## Calculated band gap and volume per atom of crystals that contain sodium

Listed here are 8 crystals that contain sodium with their band gap and volume per atom, each obtained from a BEEF-vdW calculation in VASP 6.6.1.

<table>
<tr><th>crystal</th><th>structure</th><th>band gap (eV)</th><th>volume per atom (Å³)</th></tr>
<tr><td>NaBeBi</td><td>P6_3/mmc</td><td>0.7</td><td>25.5</td></tr>
<tr><td>NaBeSb</td><td>P6_3/mmc</td><td>1.0</td><td>23.6</td></tr>
<tr><td>NaBeAs</td><td>P6_3/mmc</td><td>1.4</td><td>19.2</td></tr>
<tr><td>NaBeP</td><td>P6_3/mmc</td><td>1.6</td><td>17.2</td></tr>
<tr><td>BaNaZr2O6</td><td>P4/mmm</td><td>0.0</td><td>14.9</td></tr>
<tr><td>BaNaNb2O6</td><td>P4/mmm</td><td>0.0</td><td>13.4</td></tr>
<tr><td>Na2CO3</td><td>P6_3/mmc</td><td>3.4</td><td>12.7</td></tr>
<tr><td>BaNaTi2O6</td><td>P4/mmm</td><td>0.0</td><td>12.6</td></tr>
</table>

- Across these crystals, volume per atom does not follow band gap in any obvious way.
- Going down the group in NaBeP 1.6 eV, NaBeAs 1.4 eV, NaBeSb 1.0 eV, NaBeBi 0.7 eV, the band gap decreases every time.
- Averaged over the 3 crystals that contain barium, the band gap is 0.0 eV, compared with 1.6 eV for all others.